For 9 crystals of four elements, the elastic constant C33, onset of strong absorption, elastic constant C44 and elastic constant C13 given below were calculated with PBEsol, using VASP 6.6.1.

\begin{tabular}{lrrrr}
\hline
crystal & C33 (GPa) & onset of absorption above 10 per μm (eV) & C44 (GPa) & C13 (GPa) \\
\hline
LaYAl2O6 (P4/mmm) & 380.1 & 4.6 & 153.60 & 126 \\
Li2TaBiO6 (R3) & 228.1 & 2.2 & 94.81 & 78 \\
Sr2ZrSnO6 (P4/mmm) & 319.2 & 4.5 & 78.40 & 80 \\
HfSnPb2O6 (P4/mmm) & 329.2 & 3.4 & 75.81 & 99 \\
ZrSnPb2O6 (P4/mmm) & 302.4 & 3.4 & 71.03 & 95 \\
CaMg2SbN (P4/mmm) & 145.0 & 1.2 & 56.11 & 29 \\
ZnCu2GeS4 (I-42m) & 114.9 & 1.5 & 50.06 & 71 \\
GaInCu2S4 (I-42m) & 105.3 & 1.8 & 42.63 & 68 \\
Rb2KNb3O9 (P3m1) & 222.0 & 3.2 & 30.75 & 52 \\
\hline
\end{tabular}

The highest and lowest values of the onset of strong absorption are those of LaYAl2O6 (4.6 eV) and CaMg2SbN (1.2 eV). In general, the onset of strong absorption is higher where the elastic constant C33 is higher. CaMg2SbN and GaInCu2S4 are one exception. CaMg2SbN has the higher elastic constant C33 of the two, 145.0 GPa compared with 105.3 GPa, while its onset of strong absorption, 1.2 eV, is lower than that of GaInCu2S4, 1.8 eV. The 6 crystals in the table that contain oxygen differ in mean onset of strong absorption from the others: 3.5 eV compared with 1.5 eV.